# Computed mean nearest-neighbour distance, elastic constant C33 and longitudinal speed of sound of crystals of three elements

The following 15 crystals of three elements were calculated with PET-OMat-S in UPET. The table gives their mean nearest-neighbour distance, elastic constant C33 and longitudinal speed of sound.

| crystal | structure | mean nearest-neighbour distance (Å) | C33 (GPa) | longitudinal speed of sound (km/s) |
|---|---|---|---|---|
| Ta2SiN | P4/mmm | 2.4020 | 449.9 | 5.32 |
| Sc3AlCu2 | P4/mmm | 2.8232 | 104.7 | 5.53 |
| Al6NiCu2 | P-3m1 | 2.4579 | 154.4 | 6.06 |
| TaV2N3 | P-6m2 | 2.1120 | 809.2 | 8.27 |
| RuWSi | P-62m | 2.4465 | 371.7 | 5.79 |
| CuGeTe2 | P4/mmm | 2.8678 | 115.6 | 3.48 |
| InCu2Au | P4/mmm | 2.7740 | 115.2 | 3.58 |
| ZrRu2N3 | P-3m1 | 2.1400 | 379.1 | 7.31 |
| Zr6GeBi2 | P-62m | 2.8758 | 124.5 | 4.38 |
| CdHg4S5 | I-4m2 | 2.5889 | 61.3 | 3.28 |
| Ta3NbC2 | P3m1 | 2.1938 | 435.3 | 5.33 |
| AgGaS2 | I-42d | 2.3785 | 71.9 | 4.39 |
| Al3CuIr | P3m1 | 2.4897 | 284.1 | 5.66 |
| GaBN2 | P3m1 | 1.6626 | 632.4 | 8.69 |
| CoCuAg2 | R3m | 2.6305 | 179.6 | 4.16 |

- Across the table, Zr6GeBi2 is at the top end of the mean nearest-neighbour distance range with 2.8758 Å, and GaBN2 is at the bottom end with 1.6626 Å.
- Crystals with a higher longitudinal speed of sound tend to have a smaller mean nearest-neighbour distance, though not without exception.
- One exception is Al6NiCu2 compared with Ta3NbC2. Its longitudinal speed of sound of 6.06 km/s exceeds the 5.33 km/s of Ta3NbC2, while its mean nearest-neighbour distance of 2.4579 Å is larger than the 2.1938 Å of Ta3NbC2.